The table lists the volume per atom and elastic constant C33 of 10 crystals that contain tellurium, calculated with SevenNet-l3i5+D3(BJ) in SevenNet.

\begin{tabular}{lrr}
\hline
crystal & volume per atom (Å³) & C33 (GPa) \\
\hline
SiSbTe3 (R-3) & 30.673 & 41.10 \\
MgZn2Cd3Te6 (P3m1) & 32.345 & 76.18 \\
GaInTe2 (P-6m2) & 32.487 & 31.32 \\
Zn4CdTe5 (R3m) & 29.497 & 84.81 \\
Zn3In2Te6 (P3m1) & 30.788 & 69.94 \\
Sb2Te3 (R-3m) & 31.397 & 49.67 \\
Zn2Cd2TeSe2S (R3m) & 26.147 & 89.76 \\
Ga4TeSe3 (P3m1) & 26.245 & 36.73 \\
Ga3InTe4 (P3m1) & 30.985 & 34.50 \\
Al4TeSeS2 (P3m1) & 24.788 & 31.95 \\
\hline
\end{tabular}

Within the present data, the elastic constant C33 gives no clear indication of the volume per atom. The calculations say nothing about whether all of these crystals can be made, and some of them exist only on paper.